The following table holds lattice parameter c, mean nearest-neighbour distance and density of 7 crystals of space group R3 that contain selenium, as computed with vdW-DF-cx in SIESTA 5.4.2. The column of mean atomic mass comes from the chemical formula alone.

```
crystal     c (Å)  mean nearest-neighbour distance (Å)  mean atomic mass (u)  density (g/cm³)
Mg2SiGeSe6  18.07                                2.543                 62.32              4.6
Mg2TiGeSe6  18.11                                2.577                 64.29              4.6
Mg2GeSnSe6  18.15                                2.642                 71.38              4.9
Sc2GaInSe6  18.18                                2.626                 74.83              5.2
Mg2HfGeSe6  18.25                                2.631                 77.36              5.4
GaIn3Se6    18.47                                2.663                 88.80              5.8
GaAsP2Se6   19.56                                2.380                 68.04              4.5
```

The mean nearest-neighbour distance and the density tend to rise together here: a larger mean nearest-neighbour distance usually comes with a higher density. Compare Mg2GeSnSe6 with Sc2GaInSe6: the mean nearest-neighbour distance of Mg2GeSnSe6 is larger (2.642 Å against 2.626 Å), and still its density is lower, at 4.9 g/cm³ against 5.2 g/cm³. Among these crystals, GaIn3Se6 shows the largest mean nearest-neighbour distance (2.663 Å), while GaAsP2Se6 shows the smallest (2.380 Å).